Calculations with PBEsol in the unnamed plane-wave code gave density of states near the Fermi level, change in volume per atom, substitution energy and distance to the site's neighbours for 12 point defects in crystals that contain hafnium. The results are listed below.

| crystal | crystal structure | defect | DOS within 0.4 eV of the Fermi level (states/eV per atom) | change in volume (%) | substitution energy (eV) | mean distance to neighbours (Å) |
|---|---|---|---|---|---|---|
| ZrHf2Ta3N6 | P3m1 | P-doped, cell of 48 atoms | 0.30 | 2.2 | 3.7 | 2.36 |
| Zr5HfN6 | P-1 | Pb-doped, cell of 24 atoms | 0.30 | 3.5 | 6.9 | 2.46 |
| ZrHf2Ti2N5 | C2/m | Mo-doped, cell of 30 atoms | 0.37 | 0.2 | 2.8 | 2.25 |
| HfTi4N5 | R-3m | Na-doped, cell of 40 atoms | 0.37 | -0.4 | 2.2 | 2.25 |
| ZrHfTi2N4 | C2/m | Mo-doped, cell of 32 atoms | 0.38 | 0.2 | 2.8 | 2.20 |
| HfTi3Si4 | Pm | Ta-doped, cell of 32 atoms | 0.38 | -0.9 | 0.6 | 2.65 |
| HfWGeC | R3m | B-doped, cell of 28 atoms | 0.41 | 0.5 | 0.1 | 2.22 |
| Hf4Co7Ge6 | Im-3m | Ir-doped, cell of 34 atoms | 0.50 | 1.0 | -0.6 | 2.53 |
| Hf5Te4 | I4/m | Br-doped, cell of 27 atoms | 0.53 | -0.9 | 0.6 | 2.85 |
| HfNi2Si2 | I4/mmm | Sn-doped, cell of 25 atoms | 0.55 | 3.3 | 2.1 | 2.45 |
| ZrHfWMo3 | R3m | Ta-doped, cell of 24 atoms | 0.57 | 0.7 | 0.1 | 2.69 |
| ZrHfSn | P-62m | Na-doped, cell of 27 atoms | 0.69 | 0.2 | 1.6 | 2.79 |

- Crystals with a higher substitution energy mostly have a lower density of states near the Fermi level.
- Na-doped ZrHfSn does not follow this. Its substitution energy is higher than that of Ir-doped Hf4Co7Ge6, 1.6 eV against -0.6 eV. Yet its density of states near the Fermi level is higher: 0.69 states/eV per atom against 0.50 states/eV per atom.
- Sn-doped HfNi2Si2 and B-doped HfWGeC likewise do not follow the tendency. For Sn-doped HfNi2Si2, the substitution energy is 2.1 eV. For B-doped HfWGeC, it is 0.1 eV. The density of states near the Fermi level is 0.55 states/eV per atom for Sn-doped HfNi2Si2 and 0.41 states/eV per atom for B-doped HfWGeC. So Sn-doped HfNi2Si2 has the higher substitution energy, but its density of states near the Fermi level is higher.